We calculated the mean nearest-neighbour distance and density of states near the Fermi level of 7 crystals of three elements with LDA+SOC, using VASP 6.6.1, and list them in the table. The mean atomic mass needs no calculation of the crystal, since it follows from the formula alone.

```
crystal,structure,mean nearest-neighbour distance (Å),mean atomic mass (u),DOS within 0.2 eV of the Fermi level (states/eV per atom)
TiTa2W,Heusler,2.766,148.40,1.4
Ge2Sb2Te5,P-3m1,2.920,114.09,0.1
BaTaO3,cubic perovskite,2.192,73.26,0.2
ScInCu2,Heusler,2.704,71.72,0.3
VWC2,P-3m1,2.120,64.70,0.7
BaNbO3,cubic perovskite,2.189,55.65,0.2
BaScO3,cubic perovskite,2.224,46.06,1.1
```

Knowing the mean atomic mass of one of these crystals tells us little about its density of states near the Fermi level. At 1.4 states/eV per atom, the density of states near the Fermi level of TiTa2W is the highest in the table. At the other end stands Ge2Sb2Te5, whose density of states near the Fermi level of 0.1 states/eV per atom is the lowest.